Crystals of space group I-42d compared by effective electron mass and minimum direct gap

We calculated the effective electron mass and minimum direct gap of 16 crystals of space group I-42d with GLLB-SC, using GPAW, and collect the values below. Before these calculations, all structures were relaxed with a different method, PBEsol. The mean atomic mass listed here is derived from the formula rather than calculated.

| crystal | electron mass (mₑ) | minimum direct gap (eV) | mean atomic mass (u) |
|---|---|---|---|
| CO2 | 1.071 | 12.09 | 15 |
| LiPN2 | 0.490 | 7.38 | 16 |
| B2PN | 0.357 | 3.59 | 17 |
| SiO2 | 0.593 | 10.20 | 20 |
| NaPN2 | 0.915 | 7.88 | 20 |
| SiS2 | 0.513 | 5.14 | 31 |
| MgGeN2 | 0.274 | 4.54 | 31 |
| CuBS2 | 0.429 | 3.05 | 35 |
| GeO2 | 0.554 | 7.06 | 35 |
| ZnSiP2 | 0.364 | 2.20 | 39 |
| ZnGeP2 | 0.375 | 2.17 | 50 |
| AgGaS2 | 0.179 | 2.23 | 60 |
| ZnSnP2 | 0.100 | 1.67 | 62 |
| LiAlTe2 | 0.394 | 3.95 | 72 |
| SiTe2 | 0.390 | 2.02 | 94 |
| GaAgTe2 | 0.063 | 0.82 | 108 |

As the effective electron mass grows, the minimum direct gap tends to grow with it, though not in every case. SiTe2 and MgGeN2 go against this tendency. SiTe2 has the larger effective electron mass (0.390 mₑ against 0.274 mₑ), yet its minimum direct gap, 2.02 eV, is smaller than that of MgGeN2, 4.54 eV. Among the 3 crystals that contain oxygen, the effective electron mass averages 0.739 mₑ. Outside this group the average is 0.373 mₑ. No crystal in the table exceeds the effective electron mass of CO2, and none falls below that of GaAgTe2.